Using VASP 6.6.1 with optB88-vdW, I calculated the Fermi velocity and density of states near the Fermi level of 13 crystals of three elements, and these are the values. I used structures that had been relaxed beforehand with PBE. Unlike the other columns, the mean atomic mass follows directly from the formula.

```
crystal,structure,mean Fermi velocity (×10⁵ m/s),mean atomic mass (u),DOS within 0.2 eV of the Fermi level (states/eV per atom)
MnCoRu2,Imm2,2.6,79,1.2
MnFe2Co,Imm2,2.6,56,1.1
NiCuIr,Fmm2,2.7,105,1.4
HfVN2,P-6m2,3.1,64,0.5
Ti2CN,P-3m1,3.7,30,0.4
Cu2BrN,P-4m2,4.4,55,0.6
HfTiN2,P-6m2,4.7,64,0.3
MgIrP2,R3m,4.9,70,0.5
InCuTe2,C2/m,5.7,108,0.7
InNiCu,P3m1,5.9,79,0.5
ZrHfN2,P-6m2,6.1,74,0.3
InCuPd,P3m1,8.2,95,0.4
LiGa2Pd,Heusler,10.0,63,0.3
```

As a tendency, the crystals whose density of states near the Fermi level is higher have a lower Fermi velocity. InCuTe2 and Ti2CN go against this. InCuTe2 has the higher density of states near the Fermi level of the two (0.7 states/eV per atom against 0.4 states/eV per atom), but its Fermi velocity of 5.7 ×10⁵ m/s is higher than the 3.7 ×10⁵ m/s of Ti2CN. InNiCu and HfTiN2 are a further exception: InNiCu has the higher density of states near the Fermi level (0.5 states/eV per atom against 0.3 states/eV per atom), yet its Fermi velocity is higher than that of HfTiN2 (5.9 ×10⁵ m/s against 4.7 ×10⁵ m/s). For the 3 crystals that contain hafnium, the density of states near the Fermi level averages 0.4 states/eV per atom, while the others average 0.7 states/eV per atom.